# Calculated ionisation energy and band gap of sheets that contain hafnium

Here 10 sheets that contain hafnium are compared by their ionisation energy and band gap, each value calculated with PBE0@PBE as implemented in GPAW 26.7.0. The crystal structures used here had previously been relaxed with r2SCAN+D3(BJ).

| crystal | form | ionisation energy (eV) | band gap (eV) |
|---|---|---|---|
| HfS2 | 3 layers | 7.3 | 2.8 |
| HfS3 | 3 layers | 6.8 | 2.7 |
| Zr2Hf3SeS9 | single layer | 7.1 | 2.7 |
| Hf2SeS3 | 3 layers | 6.9 | 2.4 |
| HfSeS | turned 180°, Se over Hf | 6.6 | 2.3 |
| Hf3Se5S | single layer | 6.5 | 2.2 |
| Hf2Se3S | single layer | 6.5 | 2.1 |
| HfSe2 | single layer | 6.4 | 2.1 |
| ZrHf4Se10 | single layer | 6.4 | 2.1 |
| ZrHf3Se8 | 2 layers | 6.3 | 2.0 |

Ionisation energy and band gap tend to move together here, a higher ionisation energy mostly coming with a larger band gap. Against the tendency, Hf2SeS3 combines a higher ionisation energy than HfS3 (6.9 eV against 6.8 eV) with a band gap that is smaller (2.4 eV against 2.7 eV). Of all entries, HfS2 shows the highest ionisation energy (7.3 eV), while ZrHf3Se8 shows the lowest (6.3 eV).